### On the substitution energy and density of states near the Fermi level of point defects in crystals that contain carbon

The table below lists the substitution energy and density of states near the Fermi level of 15 point defects in crystals that contain carbon, as calculated with PBEsol in the unnamed plane-wave code.

| crystal | crystal structure | defect | substitution energy (eV) | DOS within 0.4 eV of the Fermi level (states/eV per atom) |
|---|---|---|---|---|
| LaBC | I4mm | Ca-doped, cell of 24 atoms | 1.375 | 0.43 |
| Ti3VAl2C2 | P3m1 | Hf-doped, cell of 32 atoms | 0.360 | 0.44 |
| Zr3NbC2N2 | R-3m | W-doped, cell of 32 atoms | 1.275 | 0.31 |
| Hf2Ta3NbC6 | Pm | F-doped, cell of 24 atoms | -1.627 | 0.29 |
| Ni3C | R-3c | Au-doped, cell of 32 atoms | 1.622 | 0.57 |
| Nb6AlSiC4 | P-6m2 | Cl-doped, cell of 48 atoms | 2.825 | 0.40 |
| YC2 | I4/mmm | Lu-doped, cell of 24 atoms | 0.184 | 0.25 |
| Th3B2C3 | P2/m | S-doped, cell of 32 atoms | -1.175 | 0.35 |
| Zr8C3N5 | Cm | Si-doped, cell of 48 atoms | 3.271 | 0.28 |
| Sc2C | CdI2 type | W-doped, cell of 27 atoms | 0.813 | 0.86 |
| TaWC | P3m1 | O-doped, cell of 27 atoms | -0.108 | 0.39 |
| TaNb2C3 | P2/m | Bi-doped, cell of 24 atoms | 7.423 | 0.33 |
| Si2GeSnC2 | P3m1 | Al-doped, cell of 36 atoms | 0.112 | 0.14 |
| TaC | rock salt | As-doped, cell of 54 atoms | 4.849 | 0.29 |
| Zr5C3N2 | R-3m | Mo-doped, cell of 30 atoms | 2.652 | 0.26 |

Of the crystals in the table, W-doped Sc2C had the highest density of states near the Fermi level, at 0.86 states/eV per atom, and Al-doped Si2GeSnC2 the lowest, at 0.14 states/eV per atom. No clear relation between the substitution energy and the density of states near the Fermi level was apparent in this table.